## Maximum atomic spin moment and density for a set of crystals of space group C2/m

Below you will find 6 crystals of space group C2/m, together with their maximum atomic spin moment and density. These numbers were calculated using GPAW 26.7.0 and PBE.

```
crystal,max. spin moment of an atom (μB),density (g/cm³)
FeNiO2,3.344,6.34
Mn5CdTe6,3.746,6.67
Al6WMo,0.422,6.01
Cu2P2O7,0.634,3.85
La2AlFeO6,3.954,6.37
MnFeB8,0.525,4.46
```

The density and the maximum atomic spin moment tend to rise together in this table, although not without exception. Compare Al6WMo with Cu2P2O7. Although Al6WMo has the higher density of the two (6.01 g/cm³ and 3.85 g/cm³), its maximum atomic spin moment of 0.422 μB is smaller than the 0.634 μB of Cu2P2O7. The highest density in this table is that of Mn5CdTe6, 6.67 g/cm³, while the lowest is that of Cu2P2O7, 3.85 g/cm³.